# Table: work function, mean nearest-neighbour distance and surface energy of films with (0001) faces

For 13 films with (0001) faces, the table lists work function, mean nearest-neighbour distance and surface energy. These are calculated values, obtained with PBEsol in VASP.

| crystal | crystal structure | film | work function (eV) | mean nearest-neighbour distance (Å) | surface energy (J/m²) |
|---|---|---|---|---|---|
| TiNi3(0001) | P6_3/mmc | 10.3 Å | 5.16 | 2.45 | 2.4 |
| TaSi2(0001) | P6_422 | 8.7 Å | 4.26 | 2.58 | 2.6 |
| In3Ni2(0001) | P-3m1 | 10.6 Å | 4.17 | 2.62 | 1.2 |
| Ti(0001) | hcp | 4.6 Å | 4.32 | 2.62 | 2.0 |
| Rh(0001) | hcp | 17.5 Å | 5.36 | 2.64 | 2.4 |
| CuAu2(0001) | P-3m1 | 19.8 Å | 4.96 | 2.65 | 0.8 |
| Pd(0001) | P6_3/mmc | 11.3 Å | 5.39 | 2.73 | 1.6 |
| LuAl3(0001) | P6_3/mmc | 9.2 Å | 4.07 | 2.83 | 1.4 |
| Al(0001) | P6_3/mmc | 11.7 Å | 4.16 | 2.83 | 1.0 |
| Te(0001) | P3_121 | 15.9 Å | 4.47 | 2.85 | 0.5 |
| Ag(0001) | hcp | 11.8 Å | 4.63 | 2.86 | 1.0 |
| Mg3Ag(0001) | P6_3/mmc | 7.3 Å | 4.01 | 2.97 | 0.8 |
| Sc(0001) | hcp | 5.1 Å | 3.42 | 3.01 | 1.3 |

The table suggests that the surface energy tends to be lower in crystals whose mean nearest-neighbour distance is larger, at least as a rule. Sc(0001) goes against this: its mean nearest-neighbour distance is larger than that of CuAu2(0001) (3.01 Å against 2.65 Å), yet its surface energy is higher (1.3 J/m² against 0.8 J/m²). With a mean nearest-neighbour distance of 2.62 Å, In3Ni2(0001) is very close to Rh(0001) at 2.64 Å. Their surface energy is another matter, at 1.2 J/m² and 2.4 J/m² respectively.